### Calculated mean nearest-neighbour distance, minimum direct gap and ionisation energy for films with (11-20) faces

This covers 19 films with (11-20) faces. For each one the table gives mean nearest-neighbour distance, minimum direct gap and ionisation energy, calculated with PBEsol in VASP 6.6.1.

| crystal | crystal structure | film | mean nearest-neighbour distance (Å) | minimum direct gap (eV) | ionisation energy (eV) |
|---|---|---|---|---|---|
| AlInO3(11-20) | R3m | 6.5 Å | 1.88 | 1.7 | 6.56 |
| AlAs(11-20) | wurtzite | 8.0 Å | 2.43 | 1.6 | 5.55 |
| LaAlO3(11-20) | R-3c | 8.0 Å | 1.96 | 3.9 | 6.23 |
| AlIn2Sb3(11-20) | P3m1 | 9.1 Å | 2.74 | 1.0 | 4.71 |
| AlAgO2(11-20) | R-3m | 8.6 Å | 1.90 | 1.5 | 5.20 |
| HgSe(11-20) | wurtzite | 6.5 Å | 2.60 | 1.1 | 5.53 |
| SrCd2SbP(11-20) | P3m1 | 4.5 Å | 2.72 | 1.1 | 4.42 |
| Al2SbP(11-20) | R3m | 4.1 Å | 2.39 | 1.9 | 5.57 |
| GaCuO2(11-20) | P6_3/mmc | 4.5 Å | 1.83 | 0.7 | 4.82 |
| MgCdSeS(11-20) | R3m | 8.3 Å | 2.46 | 2.1 | 6.10 |
| Zn2TeS(11-20) | P3m1 | 6.1 Å | 2.35 | 2.2 | 5.63 |
| AlGaPN(11-20) | P3m1 | 8.6 Å | 2.00 | 1.1 | 4.99 |
| Na2PdC2(11-20) | P-3m1 | 6.7 Å | 1.90 | 0.5 | 3.97 |
| GaTlAsP(11-20) | R3m | 4.1 Å | 2.40 | 1.4 | 5.19 |
| Ga2InSb2As(11-20) | P3m1 | 4.3 Å | 2.55 | 1.4 | 4.97 |
| InAs(11-20) | wurtzite | 4.3 Å | 2.58 | 1.7 | 5.32 |
| Zn5Te4Se(11-20) | R3m | 4.2 Å | 2.50 | 2.4 | 5.44 |
| ZnSiBiAs(11-20) | R3m | 8.3 Å | 2.42 | 0.5 | 4.63 |
| Ga4C3(11-20) | R-3m | 6.7 Å | 1.95 | 0.8 | 4.22 |

If you sort by ionisation energy, the minimum direct gap mostly rises along with it. A higher ionisation energy tends to mean a larger minimum direct gap. It doesn't hold for every pair. AlInO3(11-20) has an ionisation energy of 6.56 eV and Zn5Te4Se(11-20) one of 5.44 eV. Still, the minimum direct gap of AlInO3(11-20) (1.7 eV) is smaller than that of Zn5Te4Se(11-20) (2.4 eV). Another case is HgSe(11-20) against AlAgO2(11-20). With 5.53 eV against 5.20 eV, HgSe(11-20) has the higher ionisation energy. Even so, its minimum direct gap is smaller: 1.1 eV for HgSe(11-20) and 1.5 eV for AlAgO2(11-20).